## Crystals that contain antimony, calculated density of states near the Fermi level and volume per atom

The following values of density of states near the Fermi level and volume per atom were calculated for 12 crystals that contain antimony with LDA, using CP2K 2026.2. The column of mean atomic mass follows from composition alone.

```
crystal     structure  DOS within 0.2 eV of the Fermi level (states/eV per atom)  volume per atom (Å³)  mean atomic mass (u)
MnNi2Sb       Heusler                                                       0.53                12.998                  73.5
AlGa2SbN2        P3m1                                                       0.21                15.532                  52.7
GaInSbN        P4/mmm                                                       0.55                17.936                  80.1
Al2SbAs        P4/mmm                                                       0.51                20.335                  62.7
InBSbAs           R3m                                                       0.35                20.408                  80.6
Al3Sb2N          P3m1                                                       0.24                21.591                  56.4
AlSb            I-4m2                                                       0.37                22.399                  74.4
Ga2InSb2P        P3m1                                                       0.09                26.911                  88.1
CaZnGeSb2       P-6m2                                                       0.33                27.073                  84.3
AlAgSb2Te5       P3m1                                                       0.19                27.614                 112.9
SnSb             I4mm                                                       0.32                28.659                 120.2
YSbTe4          P-6m2                                                       0.58                31.646                 120.2
```

Crystals with a larger volume per atom tend to have a higher mean atomic mass. Al3Sb2N and GaInSbN run against this tendency: Al3Sb2N has the larger volume per atom (21.591 Å³ against 17.936 Å³), yet its mean atomic mass is lower (56.4 u against 80.1 u). CaZnGeSb2 and AlAgSb2Te5 match closely in volume per atom (27.073 Å³, 27.614 Å³) but not in mean atomic mass (84.3 u, 112.9 u). Averaged over the 3 crystals that contain nitrogen, the volume per atom is 18.353 Å³, against 24.227 Å³ for the rest. The largest volume per atom in the table belongs to YSbTe4, at 31.646 Å³. The smallest volume per atom belongs to MnNi2Sb, at 12.998 Å³.